### Debye temperature and mean nearest-neighbour distance for a set of crystals of three elements

The Debye temperature and mean nearest-neighbour distance listed here for 9 crystals of three elements are calculated values. We obtained them with PET-MAD-S 1.6 in UPET.

\begin{tabular}{lrr}
\hline
crystal & elastic Debye temperature (K) & mean nearest-neighbour distance (Å) \\
\hline
IrMoO5 (Amm2) & 498.36 & 1.8761 \\
Si3Pb3N8 (R-3m) & 540.52 & 1.9218 \\
BaCa2F6 (Immm) & 371.55 & 2.4033 \\
TiNb2Si6 (C222) & 692.42 & 2.5515 \\
Cu2PtRh (P4mm) & 354.54 & 2.5576 \\
LaZn3Si2 (P6/mmm) & 275.21 & 2.6717 \\
CuAg2Sn (Pmn2\_1) & 200.47 & 2.8254 \\
Cs3KF4 (Pm-3m) & 191.34 & 2.9463 \\
YMgAg (P6\_3/mmc) & 219.01 & 2.9629 \\
\hline
\end{tabular}

Across the table, a larger mean nearest-neighbour distance tends to go with a lower Debye temperature. TiNb2Si6 and IrMoO5 are an example where the tendency fails: the mean nearest-neighbour distance of TiNb2Si6 is larger (2.5515 Å against 1.8761 Å), and still its Debye temperature, 692.42 K, is higher than the 498.36 K found for IrMoO5.